## Crystals that contain nickel: volume per atom and bulk modulus

Values of volume per atom and bulk modulus are given for 8 crystals that contain nickel. All were obtained from r2SCAN calculations performed with the unnamed plane-wave code.

```
crystal      structure  volume per atom (Å³)  bulk modulus (GPa)
NiGe2         fluorite                  15.3              122.65
NiSe         NiAs type                  15.2              125.39
Ni2AuSn        Heusler                  14.4              166.34
TiNiSi    half-Heusler                  14.2              170.73
TaAlNiCu          P4mm                  13.3              182.23
Al4Ni3Ru        P4/mmm                  12.1              187.65
Ni3Pt       Cu3Au type                  11.9              224.11
NiRuSi2           P2_1                  12.0              230.31
```

Where the volume per atom is larger, the bulk modulus is mostly lower. Contrary to this tendency, the bulk modulus of NiRuSi2 (230.31 GPa) is higher than that of Ni3Pt (224.11 GPa), even though the volume per atom of NiRuSi2 (12.0 Å³) is larger than that of Ni3Pt (11.9 Å³). Of the crystals listed, NiGe2 has the largest volume per atom (15.3 Å³) and Ni3Pt the smallest (11.9 Å³).